The table below collects the minimum direct gaps for 16 crystals of three elements, computed with r2SCANh in VASP. Just so it's clear where the structures come from, they had been relaxed with r2SCAN beforehand, not with the method used for these values. The mean atomic mass column isn't a calculated result, since it simply follows from the formula.

| crystal | structure | mean atomic mass (u) | minimum direct gap (eV) |
|---|---|---|---|
| InAgSe2 | I-42d | 95 | 0.92 |
| CdHgO2 | R-3m | 86 | 1.57 |
| LiZnSb | P6_3mc | 65 | 1.24 |
| In4BiP3 | P-43m | 95 | 0.34 |
| Li3VO4 | I-42m | 17 | 5.40 |
| NaSrP | half-Heusler | 47 | 2.66 |
| TlBiS2 | R-3m | 119 | 1.10 |
| CaHgO2 | R-3m | 68 | 4.11 |
| CaTiO3 | cubic perovskite | 27 | 3.65 |
| YNiSb | half-Heusler | 90 | 1.64 |
| KNbO3 | R3m | 36 | 4.46 |
| NbVO5 | Cc | 32 | 3.25 |
| TlAsS2 | R-3m | 86 | 1.05 |
| TlSbS2 | R-3m | 98 | 0.69 |
| Nb2Pd3Te8 | Pbam | 117 | 0.79 |
| Ba2Bi2O5 | P2_1/c | 86 | 3.00 |

If we look down the minimum direct gap column, Li3VO4 has the largest minimum direct gap, 5.40 eV, while In4BiP3 has the smallest minimum direct gap, 0.34 eV. As a rough rule in this table, a higher mean atomic mass goes along with a smaller minimum direct gap, with some exceptions. Not every pair fits. With 119 u, TlBiS2 has a higher mean atomic mass than In4BiP3 (95 u), and still its minimum direct gap of 1.10 eV is larger than that of In4BiP3, 0.34 eV.